### Calculated maximum shift of a host atom, defect formation energy and outward shift of the neighbours of point defects in crystals that contain oxygen

Calculations with optB88-vdW in SIESTA 5.4.2 provide the maximum shift of a host atom, defect formation energy and outward shift of the neighbours of the 9 point defects in crystals that contain oxygen gathered in the table below.

```
crystal    crystal structure                                                    defect  max. shift of a host atom (Å)  defect formation energy (eV)  mean outward shift of neighbours (Å)
Ba2NbSnO6             P4/mmm                              Ba vacancy, cell of 29 atoms                           0.23                         4.456                                 0.095
Si3SnO8                 Cmmm                Si vacancy (site 1 of 2), cell of 23 atoms                           0.25                        12.411                                 0.137
IrO2                P4_2/mnm                               O vacancy, cell of 23 atoms                           0.29                         3.947                                -0.171
Au2O                   Pn-3m                               O vacancy, cell of 23 atoms                           0.34                         0.326                                -0.343
NbAlO4              P2_12_12       O vacancy (next to 1 Al and 2 Nb), cell of 23 atoms                           0.43                         6.685                                 0.063
SiPb6O8               P6_3mc         Si-on-Pb antisite (site 1 of 2), cell of 30 atoms                           0.52                        -0.859                                -0.228
Na2CaOF2              P4/mmm                              Ca vacancy, cell of 23 atoms                           0.71                         9.315                                 0.188
CaCl2O4                    –                       Cl vacancy, sheet, cell of 27 atoms                           0.72                         0.784                                -0.414
Ru3PbO8                 Cmmm  O vacancy (next to 1 O, 1 Pb and 2 Ru), cell of 23 atoms                           0.80                         2.438                                -0.246
```

Of the crystals listed, the Ca vacancy in Na2CaOF2 has the largest outward shift of the neighbours, 0.188 Å, and the Cl vacancy in CaCl2O4 the smallest, at -0.414 Å. The defect formation energy broadly follows the outward shift of the neighbours, so that crystals whose outward shift of the neighbours is larger tend to have a defect formation energy that is higher too. Compare the Si-on-Pb antisite in SiPb6O8 and the Cl vacancy in CaCl2O4. Although the outward shift of the neighbours of the Si-on-Pb antisite in SiPb6O8 is larger (-0.228 Å against -0.414 Å), its defect formation energy (-0.859 eV) is lower than the 0.784 eV of the Cl vacancy in CaCl2O4.